# Computed maximum atomic spin moments for crystals of space group I4/mmm

The table lists the maximum atomic spin moments of 16 crystals of space group I4/mmm, calculated with LDA in GPAW. All crystal structures had previously been relaxed using PBEsol. The mean atomic mass is given by the composition and needs no calculation.

| crystal | max. spin moment of an atom (μB) | mean atomic mass (u) |
|---|---|---|
| Ba2CuI2Cl4 | 0.00 | 82 |
| CeGa2Ir2 | 0.33 | 133 |
| Ce2CuO4 | 0.49 | 58 |
| CeGa2Ag2 | 0.59 | 99 |
| Co2PtMo | 0.61 | 102 |
| AlFe2Mo | 0.72 | 59 |
| K3Re2Br10O | 0.79 | 82 |
| Ba2NiI2Cl4 | 1.30 | 81 |
| Fe3Ni | 1.58 | 57 |
| MnAlCo2 | 2.44 | 50 |
| FeCo2Pd | 2.61 | 70 |
| Fe2PdPt | 2.76 | 103 |
| BaMn2As2 | 2.87 | 79 |
| FePdPt2 | 2.98 | 138 |
| MnAl2Ni3 | 3.04 | 47 |
| BaMn2Sb2 | 3.13 | 98 |

The largest maximum atomic spin moment in the table belongs to BaMn2Sb2, at 3.13 μB, and the smallest to Ba2CuI2Cl4, at 0.00 μB. In this set, the mean atomic mass does not follow the maximum atomic spin moment in any clear way. The 4 crystals that contain manganese have a mean maximum atomic spin moment of 2.87 μB. The others have a mean maximum atomic spin moment of 1.23 μB.

A calculated result does not prove that a crystal can be made. Some of the crystals in this set exist only on paper.